## Results for crystals that contain arsenic: Debye temperature, density and longitudinal speed of sound

For 20 crystals that contain arsenic, the Debye temperature, density and longitudinal speed of sound were calculated with PET-OMat-S using UPET 0.3.1, and the results are collected in the table below.

| crystal | structure | elastic Debye temperature (K) | density (g/cm³) | longitudinal speed of sound (km/s) |
|---|---|---|---|---|
| In2CdSnAsP3 | Cm | 274 | 4.8 | 4.40 |
| ZnTlAsSe | R3m | 198 | 6.3 | 3.38 |
| Al2Ga2Sb2AsP | Pm | 305 | 4.3 | 4.75 |
| LiFeAsO4 | Pnma | 446 | 4.1 | 5.61 |
| TaNb3As2P2 | Cm | 446 | 8.2 | 6.12 |
| GaAlAs2 | Pmn2_1 | 347 | 4.3 | 5.17 |
| Al2Ga2SbAs3 | Cmm2 | 322 | 4.4 | 4.88 |
| K4Na2Al2As3P | Cm | 261 | 2.6 | 4.01 |
| GaBSbAs | Pmm2 | 325 | 5.4 | 4.82 |
| Al3Ga2As5 | R3m | 355 | 4.2 | 5.29 |
| Al3SbAsP | P3m1 | 360 | 3.5 | 5.59 |
| Na4Au2SbAs | Amm2 | 161 | 5.7 | 2.68 |
| Hf3As4 | I-43d | 275 | 10.3 | 4.27 |
| In4Sb2AsP | P-42m | 214 | 5.2 | 3.71 |
| HfNi4AsP | Cmmm | 385 | 9.7 | 5.35 |
| InAs | Pmmn | 270 | 6.7 | 4.01 |
| Al4As3P | Pmm2 | 411 | 3.3 | 6.16 |
| FeAs4 | C2/c | 391 | 6.4 | 5.30 |
| GaIn2Sb2As | Pmn2_1 | 217 | 5.4 | 3.70 |
| In4SbAsP2 | C2 | 238 | 5.0 | 4.02 |

In terms of longitudinal speed of sound, the extremes are Al4As3P (6.16 km/s) and Na4Au2SbAs (2.68 km/s). Crystals with a higher Debye temperature generally have a higher longitudinal speed of sound as well, although the trend is not without exceptions.

The tendency does not hold for FeAs4 and Al3SbAsP. The Debye temperature is 391 K for FeAs4 and 360 K for Al3SbAsP, while the longitudinal speed of sound is 5.30 km/s and 5.59 km/s respectively, so the longitudinal speed of sound of FeAs4 is lower. For the 5 entries that contain indium, the mean longitudinal speed of sound comes to 3.97 km/s. For all other entries it is 4.89 km/s.